Point defects in crystals that contain indium, calculated maximum gap near the Fermi level and maximum atomic spin moment

All values in this table were calculated with PBE, using SIESTA 5.4.2. It covers the maximum gap near the Fermi level and maximum atomic spin moment of 14 point defects in crystals that contain indium. The geometries used were taken from prior relaxations with PBEsol.

```
crystal     crystal structure                                                                 defect  max. gap near the Fermi level (eV)  max. spin moment of an atom (μB)
ScAl2InO6                  R3                                             Ti-doped, cell of 40 atoms                                3.49                             0.682
ScInSi2O7                  C2                                             Pb-doped, cell of 44 atoms                                2.44                             0.259
ScGaIn2O6                  R3                             In vacancy (site 1 of 2), cell of 39 atoms                                2.05                             0.533
LiInO2               I4_1/amd  Li vacancy, +1.2% biaxial strain in the (001) plane, cell of 31 atoms                                1.83                             0.161
Al2GaInN4                  Pm                                             Hg-doped, cell of 32 atoms                                1.76                             0.204
Mg3GaInO6                 R3m                                              N-doped, cell of 33 atoms                                1.74                             0.740
Sc2GaInO6                  R3                                             Pb-doped, cell of 40 atoms                                1.59                             0.241
ZnIn2O4                spinel                                           Zn vacancy, cell of 27 atoms                                1.46                             0.390
AlInO3                    R32                                             Pb-doped, cell of 40 atoms                                1.23                             0.217
AlGaInP3                 Imm2                                           In vacancy, cell of 29 atoms                                1.23                             0.213
AlInCdO4                  R3m                                           In vacancy, cell of 27 atoms                                1.22                             0.410
ScIn2Cu3O6               C2/m                                       H interstitial, cell of 37 atoms                                0.71                             0.201
InCuO2                   R-3m                                              N-doped, cell of 28 atoms                                0.59                             0.189
Mn2In2O7                Fd-3m                                    Mn-on-In antisite, cell of 44 atoms                                0.30                             3.901
```

Sorting the entries by maximum atomic spin moment did not bring any order into the maximum gap near the Fermi level. The largest maximum atomic spin moment in the table belonged to the Mn-on-In antisite in Mn2In2O7, at 3.901 μB, and the smallest to the Li vacancy in LiInO2, at 0.161 μB.